## Change in volume per atom, density of states near the Fermi level and distance to the site's neighbours across point defects in crystals that contain indium

This table lists the change in volume per atom, density of states near the Fermi level and distance to the site's neighbours of 10 point defects in crystals that contain indium. We calculate all values with PBE in Quantum ESPRESSO.

\begin{tabular}{lrrrrr}
\hline
crystal & crystal structure & defect & change in volume (\%) & DOS within 0.4 eV of the Fermi level (states/eV per atom) & mean distance to neighbours (Å) \\
\hline
InBSb2 & P-4m2 & 25\% Zn & -3.8 & 0.24 & 2.664 \\
TaInSe2 & P-6m2 & 25\% Ga & -1.3 & 0.43 & 3.331 \\
LaIn5Ir & P4/mmm & Al-doped, cell of 28 atoms & -0.9 & 0.39 & 3.300 \\
InSe & rock salt & Cd-doped, cell of 32 atoms & -0.7 & 0.42 & 2.897 \\
GaInAsN & R3m & Cd-doped, cell of 28 atoms & -0.2 & 0.13 & 2.376 \\
In3Au4Sn & Pmm2 & 12.5\% Ag & -0.2 & 0.33 & 2.972 \\
Ca4InBi & P4mm & Na-doped, cell of 24 atoms & 0.2 & 0.63 & 3.841 \\
GaIn3Br3 & Pm-3m & Al-doped, cell of 28 atoms & 0.2 & 0.31 & 2.995 \\
Sc3InN & Pm-3m & 25\% Pb & 0.3 & 0.52 & 3.181 \\
In & fcc & Sb-doped, cell of 27 atoms & 0.3 & 0.46 & 3.372 \\
\hline
\end{tabular}

The density of states near the Fermi level ranges from 0.13 states/eV per atom for Cd-doped GaInAsN to 0.63 states/eV per atom for Na-doped Ca4InBi. A larger distance to the site's neighbours generally goes with a higher density of states near the Fermi level in this table. TaInSe2 with 25% Ga breaks the pattern relative to Sc3InN with 25% Pb. Its distance to the site's neighbours is larger (3.331 Å against 3.181 Å), while its density of states near the Fermi level is lower (0.43 states/eV per atom against 0.52 states/eV per atom). The tendency likewise fails for Al-doped GaIn3Br3 and Cd-doped InSe. With 2.995 Å, the distance to the site's neighbours of Al-doped GaIn3Br3 is larger than the 2.897 Å of Cd-doped InSe, while the density of states near the Fermi level of Al-doped GaIn3Br3 is lower, at 0.31 states/eV per atom against 0.42 states/eV per atom.